### Table of surface energy and mean nearest-neighbour distance for films with (110) faces

For 8 films with (110) faces, the table gives the surface energy and mean nearest-neighbour distance as calculated with PET-OMAD-S in UPET.

| crystal | crystal structure | film | surface energy (J/m²) | mean nearest-neighbour distance (Å) |
|---|---|---|---|---|
| MgSiN2(110) | I-42d | 9.8 Å | 2.180 | 1.8019 |
| ZrTi2CN2(110) | I4/mmm | 8.8 Å | 1.261 | 2.0839 |
| HfTiN2(110) | P4/mmm | 8.8 Å | 1.337 | 2.1132 |
| BSb(110) | zinc blende | 3.7 Å | 1.072 | 2.1843 |
| ZrSnS4(110) | Imma | 10.3 Å | 0.426 | 2.4498 |
| AlGaRu2(110) | P4/mmm | 6.3 Å | 2.038 | 2.5431 |
| ScHfRu2(110) | P4/mmm | 6.8 Å | 2.312 | 2.6995 |
| KHg2(110) | Imma | 10.8 Å | 0.311 | 3.1424 |

Of all crystals in the table, ScHfRu2(110) has the highest surface energy (2.312 J/m²) and KHg2(110) the lowest (0.311 J/m²). Across the table, surface energy and mean nearest-neighbour distance vary without a clear pattern between them.